## Films with (110) faces: ionisation energy and electron affinity

Here are 8 films with (110) faces, each with its ionisation energy and electron affinity as calculated by PBEsol. The calculations were run in VASP.

| crystal | crystal structure | film | ionisation energy (eV) | electron affinity (eV) |
|---|---|---|---|---|
| TiO2(110) | rutile | 16.2 Å | 7.337 | 5.697 |
| TiPdSi(110) | half-Heusler | 4.1 Å | 4.262 | 4.120 |
| AlB2N3(110) | – | 8 Å, Al at the surface | 2.818 | 2.758 |
| Ga2AsN(110) | – | 8 Å, N at the surface | 4.970 | 4.950 |
| Ge(110) | diamond | 4.0 Å, H-capped | 4.886 | 3.116 |
| BeTe(110) | – | 12 Å, Te at the surface | 5.247 | 3.682 |
| TiNiSi(110) | half-Heusler | 3.9 Å | 4.165 | 4.065 |
| MgCdSe2(110) | I-42d | 12.7 Å | 6.039 | 4.171 |

There is a general tendency in the table for a higher ionisation energy to go along with a larger electron affinity. The tendency does not hold everywhere. Compared with TiNiSi(110), Ge(110) has a higher ionisation energy (4.886 eV against 4.165 eV) but a smaller electron affinity (3.116 eV against 4.065 eV). Of all the crystals in the table, TiO2(110) has the highest ionisation energy, at 7.337 eV, and AlB2N3(110) has the lowest, at 2.818 eV.